In this exercise we look at 17 point defects in crystals that contain tellurium. For each one, the maximum gap near the Fermi level and substitution energy were calculated with r2SCAN, using VASP 6.6.1.

| crystal | crystal structure | defect | max. gap near the Fermi level (eV) | substitution energy (eV) |
|---|---|---|---|---|
| Sc2Ge2Te4Se | Cm | Zn-doped, cell of 36 atoms | 0.764 | 3.09 |
| ZnCd3Te2S2 | Cmm2 | Au-doped, cell of 32 atoms | 0.810 | 2.15 |
| PbTe | rock salt | Au-doped, cell of 32 atoms | 0.669 | 2.12 |
| Zn7TeSe2S4 | R3m | Ga-doped, cell of 42 atoms | 0.451 | 1.77 |
| Ga2TeSe2 | I4_1md | As-doped, cell of 30 atoms | 1.663 | 1.69 |
| SnPb5Te4S2 | Pm | Sb-doped, cell of 24 atoms | 0.560 | 1.67 |
| Zn2CdTe3 | P3m1 | Au-doped, cell of 24 atoms | 1.085 | 1.51 |
| HgTe | zinc blende | Se-doped, cell of 32 atoms | 0.286 | 1.51 |
| ZnCdTeSe | Cm | Ga-doped, cell of 24 atoms | 0.546 | 1.13 |
| Mg2Cd3Te5 | R3m | Li-doped, cell of 30 atoms | 1.655 | 1.11 |
| ZnCd2HgTe4 | P3m1 | As-doped, cell of 32 atoms | 0.592 | 1.00 |
| ZnAg2GeTe4 | I-4 | As-doped, cell of 32 atoms | 0.341 | 0.96 |
| GeSb2Te4 | R3m | I-doped, cell of 28 atoms | 0.293 | 0.30 |
| Sb4Te3Se3 | – | Cl-doped, sheet, cell of 20 atoms | 0.359 | -0.13 |
| Bi3SbTe6 | – | Mg-doped, sheet, cell of 20 atoms | 1.167 | -0.67 |
| BiSbTeSe2 | – | Cl-doped, sheet, cell of 35 atoms | 1.176 | -0.71 |
| BeTe | zinc blende | S-doped, cell of 54 atoms | 2.347 | -0.86 |

The substitution energy ranges from -0.86 eV for S-doped BeTe up to 3.09 eV for Zn-doped Sc2Ge2Te4Se. Plotting substitution energy against maximum gap near the Fermi level for this table would show a scatter without a clear trend. Among the crystals, 4 contain antimony. Their substitution energy averages -0.30 eV, and that of the other crystals averages 1.45 eV.

All defects here are neutral. Their energies refer to atoms exchanged with the pure elements.